# Crystals of three elements, density of states near the Fermi level, density and mean nearest-neighbour distance

We calculated density of states near the Fermi level, density and mean nearest-neighbour distance for 18 crystals of three elements with PBEsol, running GPAW. The values follow. The mean atomic mass column follows directly from each formula.

\begin{tabular}{lrrrrr}
\hline
crystal & structure & DOS within 0.2 eV of the Fermi level (states/eV per atom) & mean atomic mass (u) & density (g/cm³) & mean nearest-neighbour distance (Å) \\
\hline
SrZn3Ga & I4mm & 0.44 & 70.70 & 6.0 & 2.6952 \\
Ti3TaSi4 & Pm & 0.48 & 54.61 & 6.2 & 2.4737 \\
La2MnGa6 & Fm-3m & 0.34 & 83.46 & 7.1 & 2.6396 \\
MnAlCo2 & Heusler & 0.53 & 49.95 & 7.4 & 2.4418 \\
TiNb2N3 & P-3m1 & 0.44 & 45.95 & 7.6 & 2.1485 \\
Ca2Ga3Pb3 & P-4m2 & 0.42 & 113.87 & 7.8 & 3.1906 \\
LiAuSb & P4/nmm & 0.47 & 108.56 & 8.2 & 2.7715 \\
TiCu2Ag & I-4m2 & 0.82 & 70.71 & 8.4 & 2.6696 \\
Li2AgAu & Heusler & 0.27 & 79.68 & 8.9 & 2.6802 \\
HgPbF3 & R3c & 0.55 & 92.96 & 9.0 & 2.4048 \\
Hg3PbTe4 & Pm-3m & 0.50 & 164.92 & 9.6 & 3.0588 \\
SrCdHg2 & Heusler & 0.48 & 150.30 & 9.9 & 3.1950 \\
ZrHfMo4 & F-43m & 0.54 & 108.92 & 10.2 & 2.8083 \\
Hf4TiC5 & Immm & 0.14 & 82.19 & 11.5 & 2.2616 \\
AgAu2Sn & Cmcm & 0.30 & 155.13 & 13.8 & 2.8657 \\
HfNi2W & Pmmm & 0.98 & 119.93 & 14.2 & 2.6176 \\
VAlOs2 & Heusler & 0.28 & 114.60 & 14.2 & 2.5899 \\
HfCoW & Fmmm & 0.81 & 140.42 & 15.4 & 2.5480 \\
\hline
\end{tabular}

At the ends of the density of states near the Fermi level range stand Hf4TiC5, with 0.14 states/eV per atom, and HfNi2W, with 0.98 states/eV per atom. Knowing the density of states near the Fermi level of a crystal here says little about its density. TiCu2Ag and HfCoW have nearly the same density of states near the Fermi level, 0.82 states/eV per atom and 0.81 states/eV per atom, but clearly different densities, 8.4 g/cm³ and 15.4 g/cm³.